# Computed values for crystals with the hcp structure: lattice parameter c, density of states near the Fermi level and Debye temperature

Each row of the table is one of 10 crystals with the hcp structure. The lattice parameter c, density of states near the Fermi level and Debye temperature are given for each. The calculations used r2SCAN and were run in VASP.

| crystal | c (Å) | DOS within 0.2 eV of the Fermi level (states/eV per atom) | elastic Debye temperature (K) |
|---|---|---|---|
| Sc | 5.19 | 1.9 | 347 |
| Al | 4.63 | 0.4 | 438 |
| Ni | 4.08 | 1.5 | 468 |
| Hf | 5.03 | 0.7 | 258 |
| Cu | 4.13 | 0.3 | 368 |
| Fe | 3.85 | 1.2 | 707 |
| Rh | 4.35 | 1.6 | 416 |
| Os | 4.32 | 0.6 | 480 |
| Au | 4.88 | 0.3 | 146 |
| Ag | 4.74 | 0.3 | 225 |

A rough rule holds in this set. A larger lattice parameter c tends to come with a lower Debye temperature. Treat it as a tendency only. The trend does not hold for every pair. Compare Sc with Au. The lattice parameter c of Sc is 5.19 Å, that of Au is 4.88 Å. But the Debye temperature of Sc is higher, at 347 K against 146 K. Which crystal has the highest Debye temperature? It is Fe, at 707 K. The lowest belongs to Au, at 146 K.